I computed net spin moments per atom for 8 crystals that contain oxygen with r2SCAN, using VASP 6.6.1. The results are in the table. I relaxed all crystal structures with PBE+U before these calculations. The mean atomic mass is not computed. I derived it from the formula.

```
crystal	net moment per atom (μB)	mean atomic mass (u)
Mg2GaNiO5 (Ima2)	0.1	29
MgVAgO4 (Pnma)	0.0	35
BaSr2Cr2O6 (I4/mmm)	0.5	47
CsVGe3O9 (P-6c2)	0.0	39
ZnCrCdO4 (P4_322)	0.3	42
Cs2Cr4O7 (Cm)	0.9	45
Cs6FeNiO5 (Cm)	0.2	76
SrCaFe4O8 (Imm2)	0.0	34
```

A higher mean atomic mass tends to go with a larger net spin moment per atom, though not in every case. One exception: MgVAgO4 has a higher mean atomic mass than Mg2GaNiO5, 35 u against 29 u, but its net spin moment per atom is smaller, 0.0 μB against 0.1 μB.

I see one more departure in Cs6FeNiO5 and Cs2Cr4O7. Although Cs6FeNiO5 has the higher mean atomic mass at 76 u (Cs2Cr4O7: 45 u), the net spin moment per atom of Cs6FeNiO5 is smaller, at 0.2 μB compared with 0.9 μB for Cs2Cr4O7. Averaged over the 3 crystals that contain chromium, the net spin moment per atom is 0.6 μB. For the others it is 0.1 μB.